Listed below are 10 crystals that contain lead with their minimum direct gap, volume per atom and density, as obtained from r2SCAN+rVV10+SOC calculations in the unnamed code.

\begin{tabular}{lrrr}
\hline
crystal & minimum direct gap (eV) & volume per atom (Å³) & density (g/cm³) \\
\hline
PbSe (Cmcm) & 0.9 & 28.36 & 8.4 \\
PbTiO3 (P4mm) & 2.7 & 12.72 & 7.9 \\
CdPbPF (P4/nmm) & 1.1 & 19.83 & 7.7 \\
PbBi2Te2S2 (R-3m) & 0.2 & 30.11 & 7.4 \\
PbSb2O6 (P-31m) & 2.8 & 14.50 & 7.0 \\
ZnPbTeSe (R3m) & 0.9 & 31.67 & 6.3 \\
Zn4PbTe5 (R3m) & 1.1 & 31.03 & 5.9 \\
Zn4PbSe5 (R3m) & 1.2 & 24.93 & 5.8 \\
ZnPbS2 (P-6m2) & 0.8 & 27.59 & 5.1 \\
PbH9C3Cl (P2\_1/m) & 4.1 & 11.50 & 3.0 \\
\hline
\end{tabular}

The volume per atom and the minimum direct gap largely run in opposite directions: the larger the minimum direct gap, the smaller the volume per atom in most cases. Against this tendency, the volume per atom of Zn4PbTe5 (31.03 Å³) is larger than that of ZnPbS2 (27.59 Å³), even though the minimum direct gap of Zn4PbTe5 (1.1 eV) is larger than that of ZnPbS2 (0.8 eV). An additional exception is observed when ZnPbTeSe is compared with PbBi2Te2S2. The minimum direct gap of ZnPbTeSe is larger (0.9 eV against 0.2 eV), whereas its volume per atom (31.67 Å³) is larger than that of PbBi2Te2S2 (30.11 Å³). At the upper end of the range of volume per atom lies ZnPbTeSe with 31.67 Å³. At the lower end lies PbH9C3Cl with 11.50 Å³. A mean volume per atom of 30.94 Å³ is obtained for the 3 crystals that contain tellurium, compared with 19.92 Å³ for the others.

These calculations give no indication of whether every crystal listed can be made. Some of the crystals exist only on paper.